Below are 8 point defects in crystals that contain aluminium. For each one, VASP calculations at the r2SCAN level give the outward shift of the neighbours and maximum gap near the Fermi level shown.

| crystal | crystal structure | defect | mean outward shift of neighbours (Å) | max. gap near the Fermi level (eV) |
|---|---|---|---|---|
| AlInAsP | P3m1 | Al-on-In antisite (site 3 of 3), cell of 36 atoms | −0.15 | 1.5 |
| AlGa3Sb2As2 | Pmm2 | Ga vacancy (site 2 of 4), cell of 31 atoms | −0.32 | 0.4 |
| Al3Sb2As | Imm2 | Sb vacancy, cell of 29 atoms | −0.26 | 0.7 |
| Al3AsP2 | P3m1 | Al-on-P antisite (site 2 of 2), cell of 24 atoms | 0.16 | 0.3 |
| AlGa2As3 | Cmc2_1 | Ga vacancy, cell of 35 atoms | −0.12 | 1.2 |
| Al2In3As2P3 | Cm | P-on-In antisite (site 2 of 3), cell of 30 atoms | −0.09 | 0.6 |
| Al3GaSb2As2 | Pm | As-on-Sb antisite (site 2 of 2), cell of 32 atoms | −0.14 | 0.7 |
| Al3Ga2Sb5 | Imm2 | Al-on-Sb antisite (next to 4 Al), cell of 30 atoms | −0.09 | 0.8 |

Knowing the maximum gap near the Fermi level of a crystal here tells you little about its outward shift of the neighbours. Of all entries, the Al-on-P antisite in Al3AsP2 shows the largest outward shift of the neighbours (0.16 Å) and the Ga vacancy in AlGa3Sb2As2 the smallest (−0.32 Å).